## Crystals of four elements: band gaps

Below you'll find band gaps of 13 crystals of four elements, as calculated with HSE06@PBE in GPAW. For the structures themselves, a prior relaxation with PBE was used. Unlike the other columns, the mean atomic mass follows from the formula alone.

| crystal | structure | band gap (eV) | mean atomic mass (u) |
|---|---|---|---|
| Cs2Sr2Br3Cl3 | P-4m2 | 5.64 | 79 |
| Cs8BaPbBr12 | R-3 | 4.86 | 108 |
| SiGeSn2O8 | Imm2 | 3.15 | 39 |
| Zn2GaInO5 | P6_3/mmc | 2.87 | 44 |
| Cs2GaBSe6 | P2_1 | 2.62 | 82 |
| MgCdSeS | Cm | 2.53 | 62 |
| LiGaAsCl | I2_12_12_1 | 1.90 | 47 |
| Al3GaIn4N8 | Pm | 1.75 | 45 |
| Y2GaBN4 | Cm | 1.54 | 39 |
| Zn2Cd4Se3S3 | P3m1 | 1.41 | 76 |
| Zn8Te3SeS4 | P3m1 | 1.28 | 70 |
| Cs2Sn2Br3Cl3 | P4mm | 1.11 | 85 |
| MgCdB4C4 | P2/m | 1.05 | 23 |

The largest band gap in the table belongs to Cs2Sr2Br3Cl3 at 5.64 eV, and the smallest to MgCdB4C4 at 1.05 eV. There's no obvious connection between mean atomic mass and band gap in these numbers. Mean band gap: 3.87 eV for the 3 crystals that contain bromine, 2.01 eV for all the others.